# Crystals that contain lead: calculated formation energy, volume per atom and density

This table collects calculated formation energy, volume per atom and density for 7 crystals that contain lead, obtained with PBE in VASP. Values of mean atomic mass follow from each formula and are not outputs of the calculations.

| crystal | structure | formation energy (eV/atom) | volume per atom (Å³) | mean atomic mass (u) | density (g/cm³) |
|---|---|---|---|---|---|
| SiPbB12 | P4/mmm | 0.2880 | 10.42 | 26 | 4.16 |
| Ag5Pb2O6 | P-31m | -0.4937 | 15.89 | 81 | 8.44 |
| Li2GaPb | P4/mmm | -0.2377 | 19.45 | 73 | 6.21 |
| GePb6C5 | Cm | 1.3062 | 21.30 | 115 | 8.94 |
| Si5Ge6Pb | P3m1 | 0.1184 | 23.56 | 65 | 4.60 |
| CdPtPb | P-43m | -0.1974 | 24.36 | 172 | 11.70 |
| Sr2Pb2Bi3Cl3 | Cm | -1.0725 | 34.98 | 132 | 6.28 |

The density ranges from 4.16 g/cm³ for SiPbB12 to 11.70 g/cm³ for CdPtPb. The density generally follows the mean atomic mass: a higher mean atomic mass mostly comes with a higher density. The tendency does not hold for Sr2Pb2Bi3Cl3 and Ag5Pb2O6. With 132 u against 81 u, Sr2Pb2Bi3Cl3 leads in mean atomic mass, while its density of 6.28 g/cm³ is lower than the 8.44 g/cm³ of Ag5Pb2O6. The atoms of Sr2Pb2Bi3Cl3 take up more room than those of Ag5Pb2O6, with 34.98 Å³ against 15.89 Å³ per atom. That is why it is less dense despite its heavier atoms, since density is mean atomic mass over volume per atom.